For 8 point defects in crystals that contain germanium, LDA calculations in CP2K yield the substitution energy and density of states near the Fermi level shown in the table.

| crystal | crystal structure | defect | substitution energy (eV) | DOS within 0.4 eV of the Fermi level (states/eV per atom) |
|---|---|---|---|---|
| Si3Ge2C | P3m1 | Sb-doped, cell of 24 atoms | 1.2 | 0.163 |
| Si4GeC | P3m1 | Sb-doped, cell of 24 atoms | 0.8 | 0.129 |
| GeSn | Imm2 | P-doped, cell of 30 atoms | 0.3 | 0.137 |
| GeSb2Te4 | R-3m | Sn-doped, cell of 28 atoms | -0.4 | 0.463 |
| Ge | Ia-3 | C-doped, cell of 32 atoms | 2.3 | 0.210 |
| Si2Ge3Sn5 | R3m | In-doped, cell of 30 atoms | 0.3 | 0.118 |
| Si3Ge2SnC2 | Pmm2 | As-doped, +3% biaxial strain in the (001) plane, cell of 32 atoms | -0.2 | 0.233 |
| SiGe2Pb | P-4m2 | Bi-doped, cell of 32 atoms | 0.9 | 0.152 |

At 0.463 states/eV per atom, the density of states near the Fermi level of Sn-doped GeSb2Te4 is the highest in the set. In-doped Si2Ge3Sn5 has the lowest, 0.118 states/eV per atom. In this set the density of states near the Fermi level does not follow the substitution energy in any clear way.